The table lists the density of states near the Fermi level, formation energy, volume per atom and density of 13 crystals of space group P4/mmm that contain oxygen, calculated with PBE in VASP 6.6.1.

```
crystal	DOS within 0.2 eV of the Fermi level (states/eV per atom)	formation energy (eV/atom)	volume per atom (Å³)	density (g/cm³)
TiMoPb2O6	0.3	-1.96	12.668	8.576
Lu2VCrO6	0.3	-2.50	10.969	8.309
Ba2HfNbO6	0.3	-3.09	14.461	7.372
CaOsTeO2	0.5	-0.80	18.600	6.962
CaOsSeO2	0.4	-1.12	16.862	6.722
CaOsSO2	0.4	-1.23	15.768	6.200
Ba2CrNiO6	0.6	-1.90	13.083	6.109
LaVSO2	0.6	-2.19	14.817	5.691
Y2AlFeO6	0.2	-2.68	10.462	5.661
SrCaV2O6	0.3	-2.75	11.278	4.793
Ca2NbSbO6	0.3	-2.25	14.121	4.596
Ba3NiP2O	0.7	-1.09	29.739	4.376
CrMoO6	0.5	-1.54	12.908	3.923
```

- Looking at the volume per atom column, the largest value belongs to Ba3NiP2O (29.739 Å³) and the smallest to Y2AlFeO6 (10.462 Å³).
- On the whole, the volume per atom is larger where the formation energy is higher.
- Compare TiMoPb2O6 with Ba2HfNbO6. The formation energy of TiMoPb2O6 is higher (−1.96 eV/atom against −3.09 eV/atom), while its volume per atom is smaller (12.668 Å³ against 14.461 Å³).
- The series CaOsSO2 15.768 Å³, CaOsSeO2 16.862 Å³, CaOsTeO2 18.600 Å³ replaces one element by the next in its group, and each step raises the volume per atom.
- Splitting the table, the 3 crystals that contain barium give a mean volume per atom of 19.094 Å³ and the remaining ones 13.845 Å³.